## Crystals of space group Fd-3m: density, band gap and lattice parameter a

This table lists the density, band gap and lattice parameter a of 16 crystals of space group Fd-3m, as calculated with LAK in VASP.

| crystal | density (g/cm³) | band gap (eV) | a (Å) |
|---|---|---|---|
| TaTlO3 | 9.22 | 0.72 | 10.767 |
| Rh2Bi2O7 | 8.69 | 0.00 | 10.401 |
| Ru2Bi2O7 | 8.62 | 0.00 | 10.410 |
| Ti2Bi2O7 | 7.35 | 3.22 | 10.420 |
| Sn3N4 | 7.30 | 1.14 | 9.086 |
| Ge3N4 | 6.36 | 2.76 | 8.303 |
| KTaO3 | 5.91 | 3.54 | 10.640 |
| NaTaO3 | 5.85 | 2.97 | 10.459 |
| LiTaO3 | 5.58 | 3.03 | 10.396 |
| PbS2 | 5.49 | 0.59 | 10.954 |
| SnS2 | 4.19 | 1.85 | 10.503 |
| Si3N4 | 4.02 | 4.42 | 7.740 |
| ZrS2 | 3.51 | 1.05 | 10.559 |
| GeO2 | 2.77 | 3.83 | 7.945 |
| SiO2 | 1.98 | 5.57 | 7.391 |
| TiO2 | 1.78 | 3.86 | 8.412 |

The series Si3N4 4.42 eV, Ge3N4 2.76 eV, Sn3N4 1.14 eV changes one element down a group, and each step lowers the band gap. Crystals with a larger band gap mostly have a lower density. Compared with PbS2, Ti2Bi2O7 has the larger band gap (3.22 eV against 0.59 eV), yet its density, at 7.35 g/cm³ against 5.49 g/cm³, is higher. Averaged over the 3 crystals that contain bismuth, the band gap is 1.07 eV. For the rest it is 2.72 eV.